Calculated values of electron affinity and band gap for films that contain carbon

The following table gives calculated values of the electron affinity and band gap for 7 films that contain carbon. All calculations were carried out with PBE in GPAW.

<table>
<tr><th>crystal</th><th>crystal structure</th><th>film</th><th>electron affinity (eV)</th><th>band gap (eV)</th></tr>
<tr><td>NaLiC2(100)</td><td>Imm2</td><td>4.1 Å</td><td>0.886</td><td>3.78</td></tr>
<tr><td>Na4ZrCO6(100)</td><td>C2</td><td>4.7 Å</td><td>1.698</td><td>2.45</td></tr>
<tr><td>KYC4(010)</td><td>C2/m</td><td>3.9 Å</td><td>2.827</td><td>3.08</td></tr>
<tr><td>Si3GeSnC3(11-20)</td><td>P3m1</td><td>6.8 Å</td><td>4.118</td><td>0.44</td></tr>
<tr><td>SiSnC2(11-20)</td><td>P6_3mc</td><td>6.7 Å</td><td>4.420</td><td>0.59</td></tr>
<tr><td>SiGe2Sn3C6(010)</td><td>Cm</td><td>10.2 Å</td><td>4.468</td><td>0.57</td></tr>
<tr><td>Si2PbC3(100)</td><td>Imm2</td><td>6.5 Å</td><td>4.747</td><td>0.31</td></tr>
</table>

In most cases, a crystal with a larger electron affinity than another had a smaller band gap. This did not hold for KYC4(010) and Na4ZrCO6(100). The electron affinity of KYC4(010) was larger (2.827 eV against 1.698 eV), while its band gap was larger (3.08 eV against 2.45 eV). The values of the electron affinity spanned the range between NaLiC2(100), with 0.886 eV, and Si2PbC3(100), with 4.747 eV. For the 4 crystals that contain silicon, the mean electron affinity was 4.438 eV. For the rest of the table it was 1.804 eV.